### Table of minimum direct gap and volume per atom for crystals that contain tin

This table gives calculated values of the minimum direct gap and volume per atom for 12 crystals that contain tin. The calculations were carried out with PBE+D3(BJ) in CP2K 2026.2. The mean atomic mass is derived from the composition given by the formula, not from any calculation.

| crystal | structure | minimum direct gap (eV) | volume per atom (Å³) | mean atomic mass (u) |
|---|---|---|---|---|
| ZnSnO3 | R-3 | 1.29 | 11.8 | 46.4 |
| MgZnSn2O6 | R3 | 1.81 | 11.8 | 42.3 |
| SnSiO4 | Pmmm | 1.37 | 10.3 | 35.1 |
| Mg2SnS3 | Immm | 1.20 | 20.1 | 43.9 |
| MgSnO2 | Imma | 1.86 | 16.9 | 43.8 |
| SnO2 | C2/c | 0.40 | 15.5 | 50.2 |
| SnSiO4 | Cmmm | 1.70 | 10.2 | 35.1 |
| SiGeSn2O8 | Cmm2 | 1.00 | 10.6 | 38.8 |
| LiSnNO | Pca2_1 | 1.63 | 13.1 | 38.9 |
| Si3GeSn2 | Imm2 | 0.55 | 25.2 | 65.7 |
| GeSnO4 | P-42_1m | 0.51 | 11.1 | 42.6 |
| CaSn2PbO6 | Pmm2 | 1.80 | 13.9 | 58.1 |

Crystals with a larger volume per atom tend to have a higher mean atomic mass as well, although the relation is not strict. Not every pair follows this rule. With 20.1 Å³ against 13.9 Å³, Mg2SnS3 has a larger volume per atom than CaSn2PbO6, but its mean atomic mass is lower: 43.9 u compared with 58.1 u. MgSnO2 also departs from the tendency. Its volume per atom of 16.9 Å³ is larger than the 11.8 Å³ of ZnSnO3, yet its mean atomic mass, 43.8 u, is lower than that of ZnSnO3, which is 46.4 u. The volume per atom ranges from 10.2 Å³ for SnSiO4 (Cmmm) to 25.2 Å³ for Si3GeSn2.